Computed gap between filled and empty levels and substitution energy of selected sulfur-doped crystals

We calculated the gap between filled and empty levels and substitution energy of 6 sulfur-doped crystals with LDA, using CP2K 2026.2. The table shows the results.

```
crystal	crystal structure	defect	gap between filled and empty levels (eV)	substitution energy (eV)
Cd3TeSe2	P3m1	S-doped, cell of 54 atoms	0.000	-0.18
ScAlInN3	P3m1	S-doped, cell of 24 atoms	0.000	2.48
Al2B3As5	R3m	S-doped, cell of 30 atoms	0.000	0.77
AlSe	P-6m2	S-doped, cell of 32 atoms	1.081	-0.52
Ge2SnTe2Se	P3m1	S-doped, cell of 24 atoms	0.245	-0.10
Sb4Te3Se3	–	S-doped, sheet, cell of 20 atoms	0.419	-0.18
```

As a tendency, the gap between filled and empty levels decreases as the substitution energy increases, so crystals with a higher substitution energy mostly show a smaller gap between filled and empty levels. S-doped Ge2SnTe2Se goes against this tendency: its substitution energy is higher than that of S-doped Cd3TeSe2 (−0.10 eV against −0.18 eV), yet its gap between filled and empty levels is larger (0.245 eV against 0.000 eV).

The energies listed are for neutral defects, taking the pure elements as the source and sink of atoms.